## Computed defect formation energy and maximum gap near the Fermi level for point defects in crystals that contain molybdenum

For this sheet I ran PBE+D3(BJ) calculations in GPAW on 14 point defects in crystals that contain molybdenum. The table gives the resulting defect formation energy and maximum gap near the Fermi level.

| crystal | crystal structure | defect | defect formation energy (eV) | max. gap near the Fermi level (eV) |
|---|---|---|---|---|
| Mo2TeSe3 | P-3m1 | Te vacancy, cell of 35 atoms | 2.3 | 0.231 |
| W3MoS8 | Pmm2 | S-on-W antisite (site 2 of 3), cell of 24 atoms | 5.7 | 0.335 |
| W2Mo2Se3S5 | P3m1 | W-on-Mo antisite (site 1 of 2), cell of 36 atoms | 0.1 | 0.377 |
| Mo4TeSe3S4 | P3m1 | Se vacancy (site 1 of 3), cell of 35 atoms | 2.9 | 0.386 |
| Mo2Se3S | P3m1 | H interstitial, cell of 25 atoms | 0.9 | 0.415 |
| WMo3Te2Se6 | P3m1 | W-on-Mo antisite (site 1 of 3), cell of 36 atoms | 0.5 | 0.431 |
| WMoTe4 | P-6m2 | H interstitial, cell of 25 atoms | 0.5 | 0.440 |
| Mo4Te2Se5S | Pm | Se-on-Te antisite (site 2 of 2), cell of 24 atoms | -0.7 | 0.551 |
| W2Mo2Se5S3 | Pm | S vacancy (site 1 of 3), cell of 23 atoms | 3.6 | 0.553 |
| Mo2SeS3 | P-3m1 | S-on-Se antisite, cell of 36 atoms | -0.6 | 0.580 |
| WMo3Se3S5 | P3m1 | S-on-Se antisite (site 2 of 3), cell of 36 atoms | -0.5 | 0.608 |
| WMoS4 | R3m | Li interstitial, cell of 25 atoms | -0.6 | 0.745 |
| WMo3S8 | Pmm2 | W-on-Mo antisite (site 3 of 3), cell of 24 atoms | 0.1 | 0.753 |
| W3MoSe2S6 | Cm | S-on-Se antisite (next to 3 W), cell of 36 atoms | -0.6 | 0.808 |

Among these crystals, the defect formation energy of the S-on-W antisite in W3MoS8 is highest, at 5.7 eV, while that of the Se-on-Te antisite in Mo4Te2Se5S is lowest, at -0.7 eV. The defect formation energy and the maximum gap near the Fermi level tend to move in opposite directions: where the defect formation energy is higher, the maximum gap near the Fermi level is mostly smaller. The tendency does not hold for the S vacancy in W2Mo2Se5S3 and the W-on-Mo antisite in W2Mo2Se3S5: although the defect formation energy of the S vacancy in W2Mo2Se5S3 (3.6 eV) is higher than that of the W-on-Mo antisite in W2Mo2Se3S5 (0.1 eV), the maximum gap near the Fermi level of the S vacancy in W2Mo2Se5S3 (0.553 eV) is larger than that of the W-on-Mo antisite in W2Mo2Se3S5 (0.377 eV). For these neutral defects, the energies assume that atoms are exchanged with the pure elements.